# Crystals of space group Cm compared by band gap, effective hole mass and effective electron mass

This table gives band gap, effective hole mass and effective electron mass for 7 crystals of space group Cm. None of these values are measured. They come from SCAN calculations carried out in VASP 6.6.1. We took the structures as relaxed with rev-vdW-DF2 and did not relax them again. The mean atomic mass in the table is not a result of the calculations. It follows directly from the formula.

```
crystal        band gap (eV)  mean atomic mass (u)  hole mass (mₑ)  electron mass (mₑ)
ZnGeSn2O4                1.3                 54.93           2.452                1.47
W2Mo2Te6SeS              0.5                119.68           0.576                0.63
BiSbTeSeS                0.5                113.87           0.851                0.40
Bi2Sb2Te3SeS2            0.6                118.74           0.252                0.28
Bi2Sb2TeSe3S2            0.6                109.01           0.489                0.24
BiSbSe2S                 0.5                104.15           0.335                0.20
BiSbTe2S                 0.6                123.60           0.238                0.20
```

Crystals with a larger effective hole mass mostly have a larger effective electron mass as well, though this is a tendency and not a strict rule. The trend does not hold for BiSbTeSeS and W2Mo2Te6SeS. The effective hole mass is 0.851 mₑ for BiSbTeSeS and 0.576 mₑ for W2Mo2Te6SeS, while the effective electron mass is 0.40 mₑ and 0.63 mₑ respectively, so the effective electron mass of BiSbTeSeS is smaller.